Computed densities of states near the Fermi level for crystals of space group P-62m

This table gives calculated values, not measured ones: the densities of states near the Fermi level of 10 crystals of space group P-62m, obtained with PBEsol in FLEUR. All calculations use structures relaxed beforehand with PBE. The mean atomic mass column derives from the formula of each crystal, not from the calculations.

| crystal | mean atomic mass (u) | DOS within 0.2 eV of the Fermi level (states/eV per atom) |
|---|---|---|
| LaInAu | 150.23 | 0.50 |
| Lu3Ga5Ni | 103.58 | 0.27 |
| NiReP | 91.96 | 0.54 |
| NiPdAs | 80.01 | 0.69 |
| LaAlNi | 74.86 | 0.74 |
| LiLaNi | 68.18 | 0.63 |
| ZrAlNi | 58.97 | 0.53 |
| NbCrSi | 57.66 | 0.55 |
| FeCuP | 50.12 | 0.54 |
| MgCuP | 39.61 | 0.03 |

The highest density of states near the Fermi level belongs to LaAlNi (0.74 states/eV per atom), the lowest to MgCuP (0.03 states/eV per atom). We find no clear link between the mean atomic mass and the density of states near the Fermi level in this set. Averaged over the 3 crystals that contain phosphorus, the density of states near the Fermi level is 0.37 states/eV per atom, compared with 0.56 states/eV per atom for the rest.